### Crystals with the rock-salt structure, computed lattice parameter a and minimum direct gap

Calculated lattice parameter a and minimum direct gap for 10 crystals with the rock-salt structure follow. Method: optB88-vdW, program: CP2K 2026.2. Unlike the other columns, mean atomic mass is fixed by the formula.

\begin{tabular}{lrrr}
\hline
crystal & a (Å) & mean atomic mass (u) & minimum direct gap (eV) \\
\hline
SnTe & 6.50 & 123 & 0.2 \\
PbSe & 6.28 & 143 & 0.5 \\
PbS & 6.08 & 120 & 0.6 \\
PbTe & 6.66 & 167 & 0.9 \\
BaO & 5.61 & 77 & 2.1 \\
BaS & 6.42 & 85 & 2.3 \\
NaBr & 5.97 & 51 & 4.1 \\
RbBr & 6.89 & 83 & 4.2 \\
AlN & 4.06 & 20 & 5.6 \\
NaF & 4.64 & 21 & 6.4 \\
\hline
\end{tabular}

- The table shows a tendency for mean atomic mass to follow lattice parameter a. Crystals with a larger lattice parameter a mostly have a higher mean atomic mass.
- RbBr and PbSe break the pattern. Lattice parameter a: 6.89 Å for RbBr, 6.28 Å for PbSe. Mean atomic mass: 83 u for RbBr, 143 u for PbSe, so the mean atomic mass of RbBr is lower.
- Compare PbS and NaBr: lattice parameter a nearly equal at 6.08 Å and 5.97 Å, mean atomic mass well apart at 120 u and 51 u.
- Lattice parameter a climbs steadily along the series PbS 6.08 Å, PbSe 6.28 Å, PbTe 6.66 Å.
- RbBr has the largest lattice parameter a, 6.89 Å. AlN has the smallest, 4.06 Å.